For 13 crystals of space group Immm, the density and mean nearest-neighbour distance were calculated with PET-MAD-S 1.6 in UPET. The results follow. The mean atomic mass is not a computed result. It follows from the chemical formula.

```
crystal   density (g/cm³)  mean nearest-neighbour distance (Å)  mean atomic mass (u)
Sc2InN3             5.803                                 2.24                    41
TiSn3O8             6.301                                 2.00                    44
Mg2ZnO3             4.754                                 2.10                    27
InCd3               8.027                                 2.91                   113
CoNi2Si6            5.016                                 2.30                    38
Ag2PtH2            11.517                                 1.79                    83
Sc2AlN3             4.251                                 2.11                    26
Na9Sb2P             2.745                                 3.03                    40
Rb2NiTe2            4.801                                 2.99                    97
AuPd2              14.282                                 2.80                   137
Sc2GaN3             5.189                                 2.16                    34
Ti2VCN2             5.473                                 2.10                    31
HfTi2N3             8.483                                 2.14                    53
```

At the two ends of the range in density stand AuPd2, with 14.282 g/cm³, and Na9Sb2P, with 2.745 g/cm³. The mean atomic mass and the density broadly increase together across the table. The trend does not hold for Rb2NiTe2 against Sc2InN3. Although Rb2NiTe2 has a higher mean atomic mass, 97 u compared with 41 u, its density of 4.801 g/cm³ is lower than the 5.803 g/cm³ of Sc2InN3. The lower density of Rb2NiTe2 follows from the room its atoms occupy, 33.54 Å³ per atom against 11.77 Å³ for Sc2InN3. This outweighs their greater mass, since density is mean atomic mass divided by volume per atom. In the series Sc2AlN3 4.251 g/cm³, Sc2GaN3 5.189 g/cm³, Sc2InN3 5.803 g/cm³, only one element changes, moving down its group, and the density increases each time.